Below are the formation energy and shear modulus of 9 crystals that contain sulfur. All values were calculated with PBEsol, using GPAW 26.7.0.

```
crystal	structure	formation energy (eV/atom)	shear modulus (GPa)
Lu2ZnS4	spinel	-1.6858	33
LiGaS2	Pmn2_1	-0.9421	18
CdGeCS	Pmm2	0.2840	41
ZnCd3Te3S	Amm2	-0.3859	16
Li4SeS	R-3m	-1.2940	29
Zn3TeS2	I-4m2	-0.6347	30
Li2VCuS4	P-42m	-0.9364	9
CuInS2	P-4m2	-0.5231	26
NaBS2	P2_1/c	-0.7191	6
```

In this table, the shear modulus and the formation energy show no clear relation.